### Elastic constant C13, elastic constant C33 and elastic constant C11 computed for a set of crystals of space group P-6m2

Below are the elastic constant C13, elastic constant C33 and elastic constant C11 of 10 crystals of space group P-6m2. They were calculated with CP2K 2026.2, using LDA. The column for mean atomic mass was derived from the chemical formula, not calculated.

<table>
<tr><th>crystal</th><th>C13 (GPa)</th><th>mean atomic mass (u)</th><th>C33 (GPa)</th><th>C11 (GPa)</th></tr>
<tr><td>Fe3Ge2</td><td>83.55</td><td>63</td><td>366.4</td><td>292</td></tr>
<tr><td>Cu2AgSn</td><td>81.89</td><td>88</td><td>165.0</td><td>110</td></tr>
<tr><td>SiSn</td><td>24.99</td><td>73</td><td>152.4</td><td>132</td></tr>
<tr><td>CrMoS4</td><td>16.08</td><td>46</td><td>64.1</td><td>245</td></tr>
<tr><td>CrMoSe4</td><td>13.77</td><td>77</td><td>47.3</td><td>187</td></tr>
<tr><td>GaSe</td><td>12.16</td><td>74</td><td>29.5</td><td>103</td></tr>
<tr><td>Ca2PBr</td><td>9.61</td><td>48</td><td>132.3</td><td>50</td></tr>
<tr><td>InBPN</td><td>8.61</td><td>43</td><td>23.2</td><td>340</td></tr>
<tr><td>BAs</td><td>0.34</td><td>43</td><td>21.1</td><td>356</td></tr>
<tr><td>BN</td><td>-0.26</td><td>12</td><td>30.1</td><td>908</td></tr>
</table>

Crystals with a higher elastic constant C33 mostly had a higher elastic constant C13 as well. Against this tendency, the elastic constant C13 of Ca2PBr (9.61 GPa) was lower than that of CrMoSe4 (13.77 GPa), even though its elastic constant C33 was higher (132.3 GPa against 47.3 GPa). BN also departed from the tendency when compared with InBPN. Its elastic constant C33 was higher (30.1 GPa against 23.2 GPa), but its elastic constant C13 was lower (-0.26 GPa against 8.61 GPa).